Calculations with PET-OMAD-S in UPET gave the Young's modulus and bulk modulus shown here. The set covers 12 crystals that contain tellurium.

<table>
<tr><th>crystal</th><th>structure</th><th>Young's modulus (GPa)</th><th>bulk modulus (GPa)</th></tr>
<tr><td>AlAgSiTe4</td><td>I-4</td><td>48.5</td><td>33</td></tr>
<tr><td>NbTe4</td><td>P4/mcc</td><td>68.0</td><td>36</td></tr>
<tr><td>ZnHg5Te6</td><td>P31m</td><td>36.6</td><td>43</td></tr>
<tr><td>Zn3CdHgTe5</td><td>Cc</td><td>48.1</td><td>45</td></tr>
<tr><td>Cd2TeSe</td><td>I-42d</td><td>36.6</td><td>45</td></tr>
<tr><td>Ca4TeSe3</td><td>Pm-3m</td><td>73.7</td><td>46</td></tr>
<tr><td>CdCu2SnTe4</td><td>Aem2</td><td>36.9</td><td>47</td></tr>
<tr><td>PtSnTe4</td><td>P2/m</td><td>51.0</td><td>58</td></tr>
<tr><td>Zn5CdTeSe3S2</td><td>Cm</td><td>67.7</td><td>61</td></tr>
<tr><td>AgSbTeSe</td><td>R3m</td><td>55.5</td><td>61</td></tr>
<tr><td>PtTe2</td><td>CdI2 type</td><td>63.2</td><td>63</td></tr>
<tr><td>Ag2Te</td><td>Cmce</td><td>23.8</td><td>63</td></tr>
</table>

No clear trend links the Young's modulus to the bulk modulus here.